This entry collects the band gap and surface energy of 11 films with (110) faces that contain oxygen. All values come from r2SCAN calculations run in VASP.

| crystal | crystal structure | film | band gap (eV) | surface energy (J/m²) |
|---|---|---|---|---|
| RhO2(110) | rutile | 9.5 Å | 0.00 | 1.5 |
| SbO2(110) | C2/c | 7.9 Å | 0.00 | 1.3 |
| PaSO(110) | half-Heusler | 8.4 Å | 0.00 | −0.7 |
| VO2(110) | rutile | 6.4 Å | 0.00 | 0.3 |
| ZnO(110) | P4_2/mnm | 9.8 Å | 1.53 | 1.2 |
| TaCrO4(110) | I4_1md | 7.0 Å | 1.67 | 1.5 |
| Sr2HfSiO6(110) | Fm-3m | 5.5 Å | 1.99 | 2.5 |
| GeO2(110) | rutile | 6.3 Å | 2.57 | 1.0 |
| ZrTiO4(110) | C2/m | 7.4 Å | 3.72 | 0.8 |
| TaAlO4(110) | I4_1md | 6.9 Å | 3.87 | 1.4 |
| BaWO4(110) | I4_1/amd | 8.5 Å | 4.74 | 0.4 |

Across these crystals, knowing the band gap says little about the surface energy.